We report here the distance to the site's neighbours, gap between filled and empty levels and change in volume per atom of 6 point defects in crystals that contain boron, each calculated with r2SCAN+D4 in the unnamed code.

```
crystal   crystal structure                      defect  mean distance to neighbours (Å)  gap between filled and empty levels (eV)  change in volume (%)
B3PC6N2                  P1   O-doped, cell of 48 atoms                             1.74                                     0.818                   1.0
AlAg2BS4                I-4  Ga-doped, cell of 40 atoms                             2.25                                     2.508                   2.7
CuBC4N4               P-43m  Al-doped, cell of 40 atoms                             1.82                                     0.000                  -1.3
AlGaBAs3               P3m1  In-doped, cell of 54 atoms                             2.53                                     0.473                   1.0
BN                 wurtzite  As-doped, cell of 72 atoms                             1.82                                     4.577                   3.3
CuBS2                 I-42d                      25% Zn                             2.30                                     0.000                   1.2
```

A larger gap between filled and empty levels is, for most entries, accompanied by a larger change in volume per atom. One departure from this trend involves O-doped B3PC6N2 and CuBS2 with 25% Zn: although the gap between filled and empty levels of O-doped B3PC6N2 is larger (0.818 eV versus 0.000 eV), its change in volume per atom, 1.0 %, is smaller than that of CuBS2 with 25% Zn, 1.2 %.